**Band gap, ionisation energy and surface energy of films with (100) faces**

Listed here are 12 films with (100) faces with their band gap, ionisation energy and surface energy. The values come from calculations with HSE06, run in VASP.

```json
[
  {"crystal": "SrAlGaSe4(100)", "crystal structure": "P4/nbm", "film": "3.8 Å", "band gap (eV)": 3.4, "ionisation energy (eV)": 6.371, "surface energy (J/m²)": 0.224},
  {"crystal": "K2S3(100)", "crystal structure": "Cmc2_1", "film": "3.6 Å", "band gap (eV)": 2.7, "ionisation energy (eV)": 5.341, "surface energy (J/m²)": 0.255},
  {"crystal": "SrS3(100)", "crystal structure": "Aea2", "film": "13.5 Å", "band gap (eV)": 2.2, "ionisation energy (eV)": 5.067, "surface energy (J/m²)": 0.277},
  {"crystal": "CdAg2SiTe4(100)", "crystal structure": "I-42m", "film": "15.7 Å", "band gap (eV)": 1.5, "ionisation energy (eV)": 5.888, "surface energy (J/m²)": 0.428},
  {"crystal": "Mg2CdSeS2(100)", "crystal structure": "Cmc2_1", "film": "12.3 Å", "band gap (eV)": 3.6, "ionisation energy (eV)": 6.815, "surface energy (J/m²)": 0.543},
  {"crystal": "Sr3SiO(100)", "crystal structure": "Pnma", "film": "14.1 Å", "band gap (eV)": 0.4, "ionisation energy (eV)": 1.917, "surface energy (J/m²)": 0.602},
  {"crystal": "Sr2MgSb2(100)", "crystal structure": "Cmc2_1", "film": "4.7 Å", "band gap (eV)": 1.0, "ionisation energy (eV)": 3.965, "surface energy (J/m²)": 0.677},
  {"crystal": "SrZnAsF(100)", "crystal structure": "P4/nmm", "film": "6.1 Å", "band gap (eV)": 1.2, "ionisation energy (eV)": 3.875, "surface energy (J/m²)": 0.758},
  {"crystal": "Zn2GaNO2(100)", "crystal structure": "Cmc2_1", "film": "14.4 Å", "band gap (eV)": 2.8, "ionisation energy (eV)": 6.300, "surface energy (J/m²)": 0.829},
  {"crystal": "Al2AsP(100)", "crystal structure": "Pmn2_1", "film": "5.9 Å", "band gap (eV)": 1.9, "ionisation energy (eV)": 6.123, "surface energy (J/m²)": 0.862},
  {"crystal": "SiO2(100)", "crystal structure": "rutile", "film": "8.4 Å", "band gap (eV)": 6.8, "ionisation energy (eV)": 10.030, "surface energy (J/m²)": 1.209},
  {"crystal": "Ga2O3(100)", "crystal structure": "Pbcn", "film": "3.7 Å", "band gap (eV)": 3.5, "ionisation energy (eV)": 7.583, "surface energy (J/m²)": 1.290}
]
```

Crystals with a higher ionisation energy tend to have a larger band gap as well. CdAg2SiTe4(100) runs against this tendency: its ionisation energy of 5.888 eV is higher than that of SrS3(100) (5.067 eV), yet its band gap, 1.5 eV, is smaller than the 2.2 eV of SrS3(100). A mean ionisation energy of 4.239 eV holds for the 5 crystals that contain strontium. For the remaining crystals it is 6.869 eV. SiO2(100) shows the highest ionisation energy in the table (10.030 eV), while Sr3SiO(100) shows the lowest (1.917 eV).